For 9 crystals that contain nickel, the density of states near the Fermi level, maximum atomic spin moment and degree of spin polarisation near the Fermi level given below were obtained from WC calculations performed in FLEUR. Geometries were taken from a prior relaxation with PBEsol. Not all of these crystals are necessarily accessible. Calculations of this kind do not decide the question, and some crystals exist only on paper.

```
crystal,DOS within 0.2 eV of the Fermi level (states/eV per atom),max. spin moment of an atom (μB),degree of spin polarisation (%)
FeCo2NiB2 (Cm),1.05,1.83,45
GdCoNi4 (Cmmm),1.19,6.85,51
La2VNiO6 (P4/mmm),0.37,0.88,52
FeCoNiPt (P2/m),0.87,2.88,53
Ni2PdPt (R3m),1.51,0.80,62
FeCoNi (I4mm),1.14,2.46,64
Co3Ni3CuPt (P-4m2),1.15,1.78,68
Ni2Pd (P6_3/mmc),1.98,0.68,71
VNiSi (half-Heusler),1.32,0.69,78
```

The data show a tendency for the maximum atomic spin moment to be smaller in crystals whose degree of spin polarisation near the Fermi level is higher. The tendency does not hold for FeCoNi relative to La2VNiO6: with 64 % against 52 %, FeCoNi has the higher degree of spin polarisation near the Fermi level, but its maximum atomic spin moment of 2.46 μB is larger than that of La2VNiO6, 0.88 μB. A mean maximum atomic spin moment of 3.16 μB is found for the 5 crystals that contain cobalt, against 0.76 μB for the rest.